### Elastic constant C13 and mean nearest-neighbour distance of crystals that contain gallium

The table below lists the elastic constant C13 and mean nearest-neighbour distance of 12 crystals that contain gallium, calculated with PET-OMAD-S in UPET.

```
crystal            C13 (GPa)  mean nearest-neighbour distance (Å)
ScAl2GaN4 (P-42m)        145                                 1.94
GaIn3N4 (P-4m2)          119                                 2.09
Sc3GaIn2N6 (P31m)        111                                 2.04
AlGaIn2N4 (P3m1)          93                                 1.98
Ga4SbP2N (P-4m2)          64                                 2.27
GaIn2BAs4 (I-4)           53                                 2.28
GaInSb2 (R-3m)            49                                 2.89
Ga3BiAs2 (I-4m2)          41                                 2.52
Ga2TeS (P4/mmm)           40                                 2.75
Li2Ga5 (P4/mbm)           29                                 2.68
Al2Ga3Sb4As (R3m)         28                                 2.59
LaGa2N3 (P-3m1)           −9                                 2.23
```

Where a crystal has a higher elastic constant C13 than another, its mean nearest-neighbour distance is in most cases smaller. An exception is found for GaInSb2 and LaGa2N3: GaInSb2 has the higher elastic constant C13 of the two (49 GPa against −9 GPa), yet its mean nearest-neighbour distance is larger (2.89 Å against 2.23 Å). When only the 6 crystals that contain nitrogen are considered, the mean elastic constant C13 is 87 GPa. The rest average 40 GPa.